# Distance to the site's neighbours and maximum gap near the Fermi level computed for point defects in crystals that contain tungsten

For 13 point defects in crystals that contain tungsten, the distance to the site's neighbours and maximum gap near the Fermi level were calculated with PBEsol in VASP and are given in the table.

```
crystal   crystal structure                                                             defect  mean distance to neighbours (Å)  max. gap near the Fermi level (eV)
W3MoO12                  P4                                          F-doped, cell of 32 atoms                           2.0342                               0.290
WO3                  P4/nmm  Ta-doped, −1% biaxial strain in the (001) plane, cell of 32 atoms                           1.9159                               0.856
Cu2WS4                    –                                                    6.25% As, sheet                           2.3898                               1.114
WTe2                      –                                  Nb-doped, sheet, cell of 36 atoms                           2.7565                               1.146
WS2                       –                                                     8.33% V, sheet                           2.3492                               1.700
WSnO5                    Pm                                         Ta-doped, cell of 28 atoms                           1.9980                               1.791
ZnWO4                  P2/c                                         Bi-doped, cell of 24 atoms                           2.2885                               2.199
WPbO4                 P2_13                                         Te-doped, cell of 24 atoms                           1.8402                               2.483
Na2WSnO6                R-3                                         Nb-doped, cell of 40 atoms                           1.9638                               2.764
Ca3WO6               P2_1/c                                                           8.33% Cl                           2.5343                               2.949
Li2ZrWO6                 R3                                         Nb-doped, cell of 40 atoms                           1.9841                               3.084
CaWO4                I4_1/a                                                             25% Bi                           2.4408                               3.439
K2WO4                  C2/m                                         Nb-doped, cell of 28 atoms                           1.8514                               4.306
```

No clear relation between the distance to the site's neighbours and the maximum gap near the Fermi level is seen in this table. Among the crystals listed, the distance to the site's neighbours is largest for Nb-doped WTe2 at 2.7565 Å and smallest for Te-doped WPbO4 at 1.8402 Å. Te-doped WPbO4 and Nb-doped K2WO4 have nearly the same distance to the site's neighbours (1.8402 Å and 1.8514 Å), but their maximum gap near the Fermi level differs clearly (2.483 eV and 4.306 eV).